Table of net spin moments per atom: crystals of three elements

Logged here are 13 crystals of three elements with their net spin moments per atom, computed at the HSE06 level using the unnamed code. The geometries used here come from an earlier relaxation with PBEsol. The column of mean atomic mass comes from the chemical formula, not from the calculations.

| crystal | structure | mean atomic mass (u) | net moment per atom (μB) |
|---|---|---|---|
| MnCoGe | P6_3/mmc | 62 | 1.493 |
| MnNiSn | P6_3/mmc | 77 | 1.370 |
| Co3Ni4Pd | P2/m | 65 | 1.159 |
| ErNiSb | half-Heusler | 116 | 1.001 |
| Ni2BrN | P-6m2 | 53 | 1.000 |
| Co3Ni2Cu3 | P2/m | 61 | 0.908 |
| CoNiPt4 | P4/nmm | 150 | 0.747 |
| CoNiPt4 | P4/mmm | 150 | 0.713 |
| CsErSe4 | P4/nbm | 103 | 0.500 |
| ZnNi2O4 | I4_1/a | 35 | 0.286 |
| Ga2CoNi | P4/mmm | 64 | 0.225 |
| Nb2NiO6 | P-1 | 38 | 0.222 |
| CeTl3F6 | Fm-3m | 87 | 0.100 |

Of the crystals listed, MnCoGe has the largest net spin moment per atom, at 1.493 μB, whilst CeTl3F6 has the smallest, at 0.100 μB. No obvious pattern links the mean atomic mass of these crystals to their net spin moment per atom. Although the mean atomic mass of Co3Ni4Pd (65 u) is close to that of Ga2CoNi (64 u), the net spin moment per atom is quite different, 1.159 μB for Co3Ni4Pd and 0.225 μB for Ga2CoNi.